### Crystals that contain tin: Fermi velocity and density of states near the Fermi level

Below are the Fermi velocity and density of states near the Fermi level of 9 crystals that contain tin. All values come from LDA calculations run in Elk. Structures used here come from an earlier relaxation with r2SCAN.

| crystal | mean Fermi velocity (×10⁵ m/s) | DOS within 0.2 eV of the Fermi level (states/eV per atom) |
|---|---|---|
| CdSnS2 (P4/mmm) | 6.71 | 0.2 |
| AgAu2Sn (P4/mmm) | 10.04 | 0.3 |
| CuSn (NiAs type) | 11.24 | 0.3 |
| CuPd2Sn (P4/mmm) | 6.67 | 0.4 |
| LuPd2Sn (Heusler) | 5.73 | 0.4 |
| ScPd2Sn (Heusler) | 4.89 | 0.5 |
| SnSe (P4_2/mmc) | 5.51 | 0.6 |
| TiPd2Sn (Heusler) | 3.36 | 0.6 |
| Ac2ZnSn (Heusler) | 3.61 | 1.0 |

Where the density of states near the Fermi level is higher, the Fermi velocity is mostly lower. CuSn departs from this pattern relative to CdSnS2. Its density of states near the Fermi level is higher, 0.3 states/eV per atom against 0.2 states/eV per atom, while its Fermi velocity is higher, 11.24 ×10⁵ m/s against 6.71 ×10⁵ m/s. Of all entries, CuSn has the highest Fermi velocity (11.24 ×10⁵ m/s) and TiPd2Sn the lowest (3.36 ×10⁵ m/s).